The electron affinity, band gap and surface energy of films that contain oxygen

The values in the table below are the electron affinity, band gap and surface energy of 12 films that contain oxygen, calculated with PBEsol using Quantum ESPRESSO.

\begin{tabular}{lrrrrr}
\hline
crystal & crystal structure & film & electron affinity (eV) & band gap (eV) & surface energy (J/m²) \\
\hline
TiO2(110) & rutile & 9.7 Å & 6.0 & 1.4 & 0.85 \\
ZnGeO3(11-20) & R3c & 7.5 Å & 5.7 & 1.2 & 1.18 \\
AlInO3(11-20) & R3c & 7.7 Å & 4.8 & 1.8 & 1.41 \\
InCuO2(11-20) & P6\_3/mmc & 6.6 Å & 4.3 & 0.4 & 0.91 \\
Li2AlGaO4(010) & C2/m & 4.3 Å & 3.3 & 2.0 & 1.99 \\
Sc2HfGeO7(010) & Cm & 8.8 Å & 2.9 & 4.0 & 1.16 \\
La2MgTiO6(010) & P2\_1/c & 11.1 Å & 2.8 & 2.9 & 1.17 \\
MgScGaO4(11-20) & R3m & 6.6 Å & 2.7 & 3.3 & 1.22 \\
LaGaO3(100) & Pnma & 5.5 Å & 2.6 & 2.8 & 1.07 \\
La2ScAlO6(11-20) & R-3 & 8.3 Å & 2.3 & 3.6 & 1.17 \\
ZrHfO4(010) & P2\_1/m & 7.2 Å & 2.3 & 3.5 & 1.15 \\
ScAlO3(100) & C2/m & 12.3 Å & 2.3 & 4.2 & 0.61 \\
\hline
\end{tabular}

No crystal in the table has a surface energy above that of Li2AlGaO4(010), which is 1.99 J/m², or below that of ScAlO3(100), which is 0.61 J/m². In this set of crystals, knowing the surface energy tells you little about the electron affinity. Although the surface energy of ZnGeO3(11-20) (1.18 J/m²) is close to that of La2MgTiO6(010) (1.17 J/m²), the two crystals are quite far apart in electron affinity, with 5.7 eV against 2.8 eV. If you separate out the 3 crystals that contain gallium, their mean surface energy is 1.43 J/m², against 1.07 J/m² for the remaining ones.